Using the unnamed code with r2SCAN, we calculated the outward shift of the neighbours, maximum shift of a host atom and defect formation energy of 10 cadmium vacancies. The table summarises these values.

```
crystal      crystal structure                                               defect  mean outward shift of neighbours (Å)  max. shift of a host atom (Å)  defect formation energy (eV)
MgZn3Cd2O6                  Cm           Cd vacancy (site 1 of 2), cell of 35 atoms                                 0.048                          0.168                           5.3
CdHgS2                     R3m                         Cd vacancy, cell of 27 atoms                                -0.121                          0.184                           4.2
Cd3Se2S                     Cm           Cd vacancy (site 4 of 6), cell of 35 atoms                                -0.142                          0.229                           4.0
BaSrCd4P4                 C2/m           Cd vacancy (site 1 of 2), cell of 29 atoms                                 0.084                          0.249                           2.6
ZnCd5Te5S                 P3m1           Cd vacancy (site 3 of 5), cell of 35 atoms                                -0.230                          0.277                           2.9
Zn5Cd5Te8S2                 Cm           Cd vacancy (site 4 of 5), cell of 39 atoms                                -0.213                          0.291                           2.5
ZnCdTe2                    R3m                         Cd vacancy, cell of 27 atoms                                -0.276                          0.325                           2.6
ZnCd3Te2S2                Cmm2           Cd vacancy (site 1 of 2), cell of 31 atoms                                -0.307                          0.727                           2.7
MgCdSeS                   Pmm2                         Cd vacancy, cell of 31 atoms                                -0.348                          0.878                           4.2
Zn4Cd2Te3S3                 Cm  Cd vacancy (next to 2 S and 2 Te), cell of 35 atoms                                -0.372                          0.984                           2.1
```

The largest maximum shift of a host atom in the table belongs to the Cd vacancy in Zn4Cd2Te3S3 (0.984 Å). The smallest maximum shift of a host atom belongs to the Cd vacancy in MgZn3Cd2O6 (0.168 Å). Crystals with a larger maximum shift of a host atom mostly have a smaller outward shift of the neighbours, although this is a tendency rather than a strict rule. Not every pair follows this. Although the Cd vacancy in BaSrCd4P4 has a larger maximum shift of a host atom than the Cd vacancy in CdHgS2 (0.249 Å against 0.184 Å), its outward shift of the neighbours is larger (0.084 Å against -0.121 Å).